### Calculated work function and mean nearest-neighbour distance of films that contain nitrogen

Listed below are the calculated work function and mean nearest-neighbour distance of 8 films that contain nitrogen. The calculations were done with PBEsol in VASP.

```
crystal,crystal structure,film,work function (eV),mean nearest-neighbour distance (Å)
Ga2In3N5(110),–,"8 Å, Ga at the surface",5.3,2.15
YIn2N3(001),–,"7 Å, In at the surface",4.9,2.36
TaWN2(100),Imm2,8.7 Å,4.5,2.12
NbVCN(11-20),P3m1,4.3 Å,4.0,1.98
Zr2Hf2CN3(11-20),P-3m1,6.3 Å,3.7,2.14
Ti4CN(100),I-4m2,6.2 Å,3.6,2.03
Sc4InN5(100),C2/m,9.2 Å,3.5,2.07
Ti2N(100),rutile,4.9 Å,3.4,2.00
```

The work function is largest for Ga2In3N5(110) (5.3 eV) and smallest for Ti2N(100) (3.4 eV). In most cases, a larger work function goes together with a larger mean nearest-neighbour distance. NbVCN(11-20) is an exception to this trend: its work function is larger than that of Sc4InN5(100) (4.0 eV against 3.5 eV), yet its mean nearest-neighbour distance is smaller (1.98 Å against 2.07 Å).